Results for crystals that contain selenium: density and mean nearest-neighbour distance

For 11 crystals that contain selenium, the density and mean nearest-neighbour distance were calculated with MACE-MPA-0, using MACE. The results are given in the table below. The mean atomic mass in the table is not a result of the calculations. It follows directly from the formula.

| crystal | structure | density (g/cm³) | mean nearest-neighbour distance (Å) | mean atomic mass (u) |
|---|---|---|---|---|
| Mg5ZnSe6 | P4/mmm | 4.441 | 2.73 | 55.1 |
| GaAuTeSe | P4/mmm | 8.457 | 2.85 | 118.3 |
| Mg2TeSe | P-4m2 | 3.485 | 2.66 | 63.8 |
| PbSe | P6_3/mmc | 6.414 | 3.03 | 143.1 |
| Zr4SeC2S | P-6m2 | 6.465 | 2.44 | 62.5 |
| V2TeSe | C2/m | 6.769 | 2.56 | 77.1 |
| NbCu3Se2S2 | Cmm2 | 4.676 | 2.37 | 63.2 |
| Pb4TeSe3 | Pm-3m | 7.825 | 3.16 | 149.2 |
| Zn4TeSe2S | I-42m | 4.976 | 2.44 | 72.4 |
| MgCdSe2O8 | C2/m | 4.172 | 1.75 | 35.2 |
| Li5TaSe5 | C2/m | 4.319 | 2.57 | 55.5 |

The mean nearest-neighbour distance and the mean atomic mass mostly move in the same direction. A crystal with a larger mean nearest-neighbour distance usually also has a higher mean atomic mass. One exception: Mg5ZnSe6 has a larger mean nearest-neighbour distance than Zn4TeSe2S (2.73 Å against 2.44 Å), while the mean atomic mass of Mg5ZnSe6 is lower (55.1 u against 72.4 u). The mean nearest-neighbour distance ranges from 1.75 Å for MgCdSe2O8 to 3.16 Å for Pb4TeSe3.

Whether all of these crystals can be made is not something these calculations can tell. Some of them are known only on paper.